Crystals of space group C2/c and their calculated mean nearest-neighbour distance, density and minimum direct gap

The following values are calculated, not measured: mean nearest-neighbour distance, density and minimum direct gap for 17 crystals of space group C2/c, obtained with PBEsol in VASP 6.6.1. Unlike the other columns, the mean atomic mass is taken from the formula rather than from any calculation.

| crystal | mean nearest-neighbour distance (Å) | density (g/cm³) | mean atomic mass (u) | minimum direct gap (eV) |
|---|---|---|---|---|
| Au2GeO2 | 2.0109 | 10.61 | 100 | 0.9 |
| Hf2N2O | 2.0749 | 10.89 | 80 | 2.0 |
| TaBiO4 | 1.9988 | 9.61 | 76 | 3.1 |
| Ba2CdO3 | 2.2973 | 6.41 | 73 | 2.1 |
| LaTaO4 | 1.9895 | 7.85 | 64 | 4.1 |
| Zn2Te3O8 | 1.9394 | 5.65 | 49 | 3.2 |
| YGa2N3 | 2.0844 | 6.65 | 45 | 1.7 |
| SrSe2C2N2 | 1.5669 | 3.51 | 43 | 3.3 |
| CdSi2SnO6 | 1.7565 | 4.96 | 38 | 3.1 |
| Li5HfP3 | 2.5119 | 3.26 | 34 | 1.0 |
| MgSe2O5 | 1.7572 | 4.11 | 33 | 3.5 |
| NbAlO4 | 1.8537 | 5.42 | 31 | 2.8 |
| ScCuSi2O6 | 1.6765 | 3.12 | 26 | 2.9 |
| Li2ZrO3 | 2.0770 | 4.24 | 26 | 3.9 |
| Mg3Al2N4 | 1.9759 | 3.12 | 20 | 2.8 |
| Al2Si2O7 | 1.6506 | 3.16 | 20 | 5.1 |
| NaMgBO3 | 1.6846 | 2.95 | 18 | 3.7 |

The density ranges from 2.95 g/cm³ for NaMgBO3 to 10.89 g/cm³ for Hf2N2O. There is a general tendency for the mean atomic mass to be higher in crystals whose density is higher, with some departures. An exception is NbAlO4: its density (5.42 g/cm³) is higher than that of SrSe2C2N2 (3.51 g/cm³), yet its mean atomic mass (31 u) is lower than that of SrSe2C2N2 (43 u). For SrSe2C2N2, the higher mean atomic mass is outweighed by a larger volume per atom, 20.13 Å³ as opposed to 9.39 Å³ for NbAlO4. As density is mean atomic mass over volume per atom, this accounts for SrSe2C2N2 being the less dense crystal. Averaged over the 3 crystals that contain magnesium, the density is 3.39 g/cm³. For the rest of the table the mean is 6.10 g/cm³.